# Computed maximum shift of a host atom, outward shift of the neighbours and defect formation energy for a set of point defects in crystals that contain zinc

The table contains 11 point defects in crystals that contain zinc. For each crystal it shows the maximum shift of a host atom, outward shift of the neighbours and defect formation energy, calculated with PET-OMat-S+D3(BJ) in UPET 0.3.1.

| crystal | crystal structure | defect | max. shift of a host atom (Å) | mean outward shift of neighbours (Å) | defect formation energy (eV) |
|---|---|---|---|---|---|
| Mg3ZnS4 | Pm-3m | S vacancy (next to 6 Mg), cell of 31 atoms | 0.0 | -0.025 | 4.66 |
| MgZn2CdS4 | P3m1 | Zn vacancy (site 1 of 2), cell of 31 atoms | 0.2 | -0.012 | 4.03 |
| MgZn5S6 | Cm | S vacancy (site 4 of 6), cell of 35 atoms | 0.6 | -0.250 | 3.91 |
| Zn5CdS6 | P3m1 | Zn vacancy (site 2 of 5), cell of 35 atoms | 0.3 | -0.105 | 3.83 |
| ZnHgS2 | Cm | Zn vacancy, +0.5% biaxial strain in the (10-10) plane, cell of 31 atoms | 0.3 | -0.066 | 3.39 |
| ZnCd4TeSe4 | R3m | Se vacancy (site 3 of 4), cell of 29 atoms | 0.7 | -0.347 | 2.59 |
| MgZn2CdTe2Se2 | Cmm2 | Zn vacancy, cell of 31 atoms | 0.4 | -0.219 | 2.38 |
| ZnO | rock salt | O vacancy, cell of 31 atoms | 0.1 | -0.079 | 1.57 |
| ZnGeP2 | I-42d | Ge-on-P antisite, cell of 32 atoms | 0.1 | 0.062 | 1.26 |
| ZnGeN2 | P3m1 | Zn-on-Ge antisite, cell of 36 atoms | 0.1 | 0.125 | 0.68 |
| MgZn3O4 | P-43m | Mg-on-Zn antisite, cell of 32 atoms | 0.0 | -0.019 | -2.51 |

The outward shift of the neighbours and the maximum shift of a host atom tend to move in opposite directions: a larger outward shift of the neighbours usually goes with a smaller maximum shift of a host atom. The tendency does not hold for the Ge-on-P antisite in ZnGeP2 and the S vacancy in Mg3ZnS4. For the Ge-on-P antisite in ZnGeP2, the outward shift of the neighbours is 0.062 Å and the maximum shift of a host atom is 0.1 Å. For the S vacancy in Mg3ZnS4, they are -0.025 Å and 0.0 Å. So the Ge-on-P antisite in ZnGeP2 has the larger outward shift of the neighbours but the larger maximum shift of a host atom. Of all crystals in the table, the Zn-on-Ge antisite in ZnGeN2 has the largest outward shift of the neighbours and the Se vacancy in ZnCd4TeSe4 the smallest. The energies below describe neutral defects. Any atom added or removed is exchanged with the pure element.